### Table of electron affinity, band gap and ionisation energy for films that contain indium

For 12 films that contain indium, the electron affinity, band gap and ionisation energy were calculated with HSE06 in VASP and are given below. All calculations start from structures previously relaxed with PBE.

```
crystal,crystal structure,film,electron affinity (eV),band gap (eV),ionisation energy (eV)
LiInTe2(11-20),P3m1,9.2 Å,4.195,1.8,6.03
InSb(11-20),wurtzite,4.7 Å,3.408,2.0,5.40
Ga2In2SbAsN2(11-20),–,"7 Å, Sb at the surface",4.318,0.5,4.78
AlIn4As5(010),Cm,6.5 Å,4.319,1.1,5.42
In2BiSb(11-20),–,"7 Å, Bi at the surface",4.015,0.7,4.67
InAlN2(11-20),P3m1,6.7 Å,3.960,2.1,6.09
InN(110),zinc blende,14.3 Å,4.932,0.9,5.79
GaIn2As2P(11-20),P3m1,6.3 Å,4.330,1.2,5.49
In6BiSb3As2(11-20),–,"7 Å, As at the surface",4.213,0.8,5.01
Al4InAs2P3(010),Cm,6.0 Å,4.744,1.1,5.88
AlInCdO4(11-20),R3m,8.4 Å,4.323,2.5,6.83
InCuSeS(11-20),R3m,8.0 Å,4.224,1.2,5.45
```

In the table, In2BiSb(11-20) has the lowest ionisation energy, 4.67 eV, and AlInCdO4(11-20) the highest, 6.83 eV. The band gap follows the ionisation energy in most cases: a higher ionisation energy, a larger band gap.

Al4InAs2P3(010) has a higher ionisation energy than InSb(11-20), 5.88 eV against 5.40 eV, but a smaller band gap, 1.1 eV against 2.0 eV. This runs against the trend. Crystals that contain antimony, 4 in total, average 4.96 eV in ionisation energy. The remaining crystals average 5.87 eV.